Point defects in crystals that contain silicon compared by distance to the site's neighbours and change in volume per atom

Using the unnamed code at the r2SCAN level, we computed the distance to the site's neighbours and change in volume per atom of 10 point defects in crystals that contain silicon. The table collects these results.

```
crystal    crystal structure                      defect  mean distance to neighbours (Å)  change in volume (%)
PtSi                    Pnma  Zr-doped, cell of 32 atoms                             2.77                   1.5
BaPdSiGe2               I4mm  Sn-doped, cell of 25 atoms                             2.72                   1.7
TiTaSi4                 Amm2   W-doped, cell of 30 atoms                             2.66                   0.3
WSi2                  P6_222                     5.56% S                             2.65                   0.9
W2MoSi6                 C222  Nb-doped, cell of 36 atoms                             2.63                   0.7
CoSi                   P2_13  Zn-doped, cell of 32 atoms                             2.56                   1.7
CoNi3Si8                Cmmm                    12.5% Ge                             2.56                   2.2
CoSi2               fluorite  Ti-doped, cell of 24 atoms                             2.53                   3.7
NiSi2               fluorite  Bi-doped, cell of 24 atoms                             2.52                   6.2
CaSiO3      cubic perovskite   S-doped, cell of 40 atoms                             2.09                   4.6
```

- Compare the distance to the site's neighbours with the change in volume per atom: where the first is larger, the second is usually smaller.
- The tendency does not hold for Sn-doped BaPdSiGe2 and Nb-doped W2MoSi6. The distance to the site's neighbours of Sn-doped BaPdSiGe2 is larger, 2.72 Å against 2.63 Å, but its change in volume per atom, 1.7 %, is larger than that of Nb-doped W2MoSi6, 0.7 %.
- With a distance to the site's neighbours of 2.53 Å and 2.52 Å, Ti-doped CoSi2 and Bi-doped NiSi2 are almost alike in this respect. Their change in volume per atom is not: 3.7 % against 6.2 %.